## Comparing minimum direct gap and effective hole mass across crystals that contain aluminium

We use GPAW with TASK to calculate the minimum direct gap and effective hole mass of 13 crystals that contain aluminium. The table shows the results. The calculations use crystal structures that we relax beforehand with r2SCAN.

| crystal | minimum direct gap (eV) | hole mass (mₑ) |
|---|---|---|
| NbAlSi2O8 (I-4m2) | 4.356 | 2.05 |
| Al2BN3 (P6_3mc) | 5.818 | 0.76 |
| AlN (wurtzite) | 5.873 | 0.72 |
| AlP (wurtzite) | 3.809 | 0.51 |
| AlAuSe2 (I-42d) | 1.306 | 0.48 |
| Al4GaP4N (Imm2) | 1.430 | 0.44 |
| Al2SbAs (Pmn2_1) | 1.807 | 0.34 |
| SrAl2P2 (P6_3/mmc) | 2.337 | 0.27 |
| AlSbAs2 (P3m1) | 0.575 | 0.26 |
| SrAl2As2 (P6_3/mmc) | 2.115 | 0.24 |
| AlIn2As2P (Imm2) | 1.770 | 0.23 |
| Al2GaInSb4 (P-4m2) | 1.334 | 0.17 |
| SrAl2Bi2 (P6_3/mmc) | 0.490 | 0.13 |

AlN has the largest minimum direct gap in the table (5.873 eV), and SrAl2Bi2 has the smallest minimum direct gap (0.490 eV). As a rule, the table shows a larger effective hole mass for crystals whose minimum direct gap is larger. The trend breaks for SrAl2As2 and AlAuSe2. Although the minimum direct gap of SrAl2As2 is larger (2.115 eV, compared with 1.306 eV for AlAuSe2), the effective hole mass of SrAl2As2 is smaller (0.24 mₑ, compared with 0.48 mₑ).